This entry covers 9 crystals of two elements. Their degree of spin polarisation near the Fermi level and product of resistivity and mean free path come from PBEsol calculations run in VASP. The mean atomic mass in the table is not a calculated result. It follows directly from the formula.

```
crystal           degree of spin polarisation (%)  mean atomic mass (u)  resistivity × mean free path (×10⁻¹⁶ Ω m²)
CoPt (R-3m)                                 64.12                   127                                        6.06
FePt (I4_1/amd)                             53.55                   125                                        8.97
MnPt (CsCl type)                            40.64                   125                                        7.57
Ni2Pt (Immm)                                67.61                   104                                        5.17
Ni3Pt (Imm2)                                76.75                    93                                        6.02
NiPd (WC type)                              82.10                    83                                        5.32
CoCu (WC type)                              67.56                    61                                        6.12
Ni3Cu (P-6m2)                               74.52                    60                                        6.38
AlCo (NiAs type)                            22.81                    43                                        7.59
```

The product of resistivity and mean free path ranges from 5.17 ×10⁻¹⁶ Ω m² for Ni2Pt up to 8.97 ×10⁻¹⁶ Ω m² for FePt. Crystals with a larger product of resistivity and mean free path mostly have a lower degree of spin polarisation near the Fermi level. Ni3Pt and Ni2Pt go against this: Ni3Pt has a product of resistivity and mean free path of 6.02 ×10⁻¹⁶ Ω m² and Ni2Pt one of 5.17 ×10⁻¹⁶ Ω m², but the degree of spin polarisation near the Fermi level is 76.75 % for Ni3Pt and 67.61 % for Ni2Pt, so that of Ni3Pt is higher. The 4 crystals that contain nickel have a mean product of resistivity and mean free path of 5.72 ×10⁻¹⁶ Ω m², the others one of 7.26 ×10⁻¹⁶ Ω m².